The table lists change in volume per atom and distance to the site's neighbours for 8 point defects in crystals that contain lead. All values were calculated with GFN1-xTB in tblite 0.8.0.

```
crystal   crystal structure                      defect  change in volume (%)  mean distance to neighbours (Å)
PbSe              rock salt                     6.25% I                 2.316                           3.1528
CdPb3Te4               R-3m  Cu-doped, cell of 32 atoms                -2.590                           2.8966
CdPb4Se5             I4/mmm                    12.5% Al                -2.999                           2.8907
Si5Sn2Pb                 Cm   P-doped, cell of 32 atoms                -2.192                           2.4261
Si5PbC6                P3m1  Sb-doped, cell of 36 atoms                 1.599                           2.2596
Si4PbC5                 R3m  Ga-doped, cell of 40 atoms                 0.875                           2.1112
Si3PbC4                P3m1  Ga-doped, cell of 32 atoms                -1.740                           2.0732
Si5PbN8                R-3m   C-doped, cell of 28 atoms                 0.988                           1.9916
```

No clear link between distance to the site's neighbours and change in volume per atom appears here. The change in volume per atom of PbSe with 6.25% I is the largest here, at 2.316 %. That of CdPb4Se5 with 12.5% Al is the smallest, at -2.999 %. The distance to the site's neighbours of Ga-doped Si4PbC5 is 2.1112 Å, that of Ga-doped Si3PbC4 is 2.0732 Å, nearly the same. The change in volume per atom is 0.875 % for Ga-doped Si4PbC5 but -1.740 % for Ga-doped Si3PbC4.